We calculate the birefringence, refractive index and minimum optical phonon frequency of 8 crystals of space group R32 that contain oxygen with PBE, using VASP, and collect the results in the table below.

```
crystal    birefringence, extraordinary less ordinary index  long-wavelength refractive index  min. optical phonon at Γ (cm⁻¹)
BaHfAl2O6                                              0.02                             2.156                           −233.8
CO2                                                    0.07                             1.691                           −229.2
LaScAl2O6                                             −0.05                             2.165                           −200.9
LaYAl2O6                                              −0.04                             2.111                            −84.0
LuYAl2O6                                              −0.04                             2.037                            −64.0
ZnSiO3                                                −0.05                             1.980                             76.2
Ca2SiCO6                                              −0.13                             1.689                            127.6
AlInO3                                                −0.08                             2.041                            142.9
```

The data show a broad trend in which the birefringence is lower where the minimum optical phonon frequency is higher. LuYAl2O6 departs from this trend: its minimum optical phonon frequency is higher than that of LaScAl2O6 (−64.0 cm⁻¹ against −200.9 cm⁻¹), yet its birefringence is higher (-0.04 against -0.05). Of all crystals listed, AlInO3 shows the highest minimum optical phonon frequency, at 142.9 cm⁻¹, while BaHfAl2O6 shows the lowest, at −233.8 cm⁻¹. We mark imaginary frequencies with a minus sign in the phonon table. Their presence shows that this form of the structure is not stable.